Calculated values of band gaps for 11 crystals of four elements are collected in the table. The calculations used rev-vdW-DF2+U in VASP. The crystal structures were relaxed beforehand with another method, PBE. Unlike the other columns, the mean atomic mass comes from the formula, not from the calculations.

```
crystal      structure  band gap (eV)  mean atomic mass (u)
ZnCdTeSe    I2_12_12_1          0.723                    96
ZnCdSeS     I2_12_12_1          1.071                    72
ZrTi2Pb3O9        Cmm2          2.470                    64
Ba2TaFeO6       P4/mmm          0.220                    61
Sr3Ti2PbO9      P4/mmm          0.636                    47
Sr3HfTi2O9      P4/mmm          2.296                    45
Sr3Ti2NbO9      P4/mmm          0.000                    40
Sr3ZrTi2O9      P4/mmm          2.298                    40
Sc2FeCoO6           R3          1.486                    30
Sc2MnFeO6           R3          0.000                    30
Sc2CrFeO6           R3          1.976                    29
```

Comparing the band gap with the mean atomic mass row by row gives no clear pattern.